Films that contain vanadium and their computed surface energy, net spin moment per atom and work function

For 14 films that contain vanadium I ran PBE calculations in the unnamed code. The table shows the resulting surface energy, net spin moment per atom and work function.

| crystal | crystal structure | film | surface energy (J/m²) | net moment per atom (μB) | work function (eV) |
|---|---|---|---|---|---|
| VCrPt4(100) | C2/m | 4.2 Å | 2.05 | 0.67 | 5.35 |
| VMnO4(100) | Pmn2_1 | 7.2 Å | 0.73 | 0.67 | 5.71 |
| VFeB2(010) | Amm2 | 6.0 Å | 3.61 | 0.47 | 4.45 |
| VTeO(100) | Cmmm | 12.8 Å | 0.16 | 0.39 | 4.97 |
| VO2(100) | P4_2/mnm | 9.2 Å | 0.44 | 0.33 | 5.75 |
| VPt3(111) | Cu3Au type | 13.6 Å | 1.70 | 0.26 | 5.23 |
| TiV3O8(001) | Immm | 9.8 Å | 0.37 | 0.25 | 5.37 |
| HfVO4(110) | I4_1md | 9.5 Å | 0.64 | 0.17 | 4.95 |
| TiVO4(010) | Pmn2_1 | 11.1 Å | 0.40 | 0.16 | 4.90 |
| LiLaVO4(100) | P4/nmm | 7.6 Å | 0.72 | 0.14 | 2.84 |
| Zr2VCoH6(010) | Amm2 | 7.2 Å | 1.54 | 0.13 | 3.32 |
| CsVAs2Te7(100) | C2 | 10.6 Å | 0.16 | 0.09 | 4.42 |
| ZrTi3VN5(110) | I4mm | 6.5 Å | 1.10 | 0.06 | 2.87 |
| VSi3C4(11-20) | P3m1 | 4.7 Å | 2.40 | 0.00 | 4.84 |

I see a tendency for a larger net spin moment per atom to come with a larger work function, with a few entries that don't follow it. It doesn't hold for every pair. For VFeB2(010) I get a net spin moment per atom of 0.47 μB and a work function of 4.45 eV, for TiV3O8(001) a net spin moment per atom of 0.25 μB and a work function of 5.37 eV, so VFeB2(010) has the larger net spin moment per atom but its work function is smaller.